Shown below are 14 point defects in crystals that contain caesium with their defect formation energy and maximum gap near the Fermi level. All values were calculated with PBEsol using VASP.

| crystal | crystal structure | defect | defect formation energy (eV) | max. gap near the Fermi level (eV) |
|---|---|---|---|---|
| CsKH2F4 | I422 | K-on-Cs antisite, −1.5% biaxial strain in the (001) plane, cell of 32 atoms | −0.202 | 6.5 |
| Cs2Se | Pnma | Se interstitial, cell of 25 atoms | 3.134 | 2.0 |
| CsNbWO6 | Imma | W vacancy, cell of 35 atoms | 18.788 | 2.2 |
| CsCaI2Br | Pmmm | I-on-Br antisite, cell of 30 atoms | 0.693 | 3.5 |
| CsKAg4IBrCl4 | Pm | H interstitial, cell of 25 atoms | 1.014 | 1.1 |
| CsF | rock salt | Cs vacancy, cell of 31 atoms | −0.021 | 5.5 |
| CsTlICl | P4mm | Cs-on-Tl antisite, cell of 32 atoms | −1.739 | 2.6 |
| Cs2ScCoBr6 | P-3m1 | Cs vacancy, cell of 29 atoms | 2.682 | 1.1 |
| CsSb2Se4 | P-1 | Sb vacancy (5-fold site), cell of 27 atoms | 2.051 | 0.7 |
| CsBr | rock salt | Cs vacancy, cell of 31 atoms | 1.082 | 4.4 |
| Cs2AgBiF6 | Fm-3m | Ag-on-Cs antisite, cell of 30 atoms | 4.363 | 2.3 |
| CsAg2I3 | Cmcm | I-on-Ag antisite, cell of 24 atoms | 0.293 | 1.4 |
| CsCaF3 | cubic perovskite | Ca vacancy, cell of 34 atoms | 13.685 | 7.1 |
| CsKNiF6 | F-43m | K vacancy, cell of 35 atoms | 6.453 | 1.6 |

Among these crystals, the defect formation energy is highest for the W vacancy in CsNbWO6 and lowest for the Cs-on-Tl antisite in CsTlICl, at 18.788 eV and −1.739 eV respectively. The defect formation energy does not follow the maximum gap near the Fermi level in any clear way for these crystals. Grouping the table shows a mean defect formation energy of 0.065 eV among the 4 crystals that contain iodine and of 5.202 eV among the remainder.

The defects are neutral, and their energies are for atoms exchanged with the pure elements.